Calculated net spin moment per atom and volume per atom of crystals that contain iron

For 12 crystals that contain iron, we calculated the net spin moment per atom and volume per atom with BEEF-vdW, using VASP 6.6.1. The results are collected in the table below.

| crystal | structure | net moment per atom (μB) | volume per atom (Å³) |
|---|---|---|---|
| FeCo2Ni | Pmm2 | 1.60 | 11.20 |
| FeCo2Pb | Heusler | 1.46 | 14.54 |
| ZnFeCo2 | Heusler | 1.25 | 11.74 |
| Fe2CoPt5 | I4/mmm | 1.27 | 14.62 |
| Fe2CoSi | F-43m | 1.25 | 11.05 |
| FeNiP | P-62m | 0.43 | 11.02 |
| Fe2CoSn | F-43m | 1.41 | 13.55 |
| Fe2CoGe | F-43m | 1.29 | 11.74 |
| FeCoPtMo | P4/nmm | 1.00 | 13.67 |
| Ti2FeCoSb2 | R3m | 0.15 | 17.43 |
| Fe2CoPb | F-43m | 1.51 | 14.52 |
| GaFe2Co | F-43m | 1.40 | 11.93 |

We find no clear relation between the volume per atom and the net spin moment per atom in this table. Going down the group in the series Fe2CoSi 1.25 μB, Fe2CoGe 1.29 μB, Fe2CoSn 1.41 μB, Fe2CoPb 1.51 μB, the net spin moment per atom rises at every step.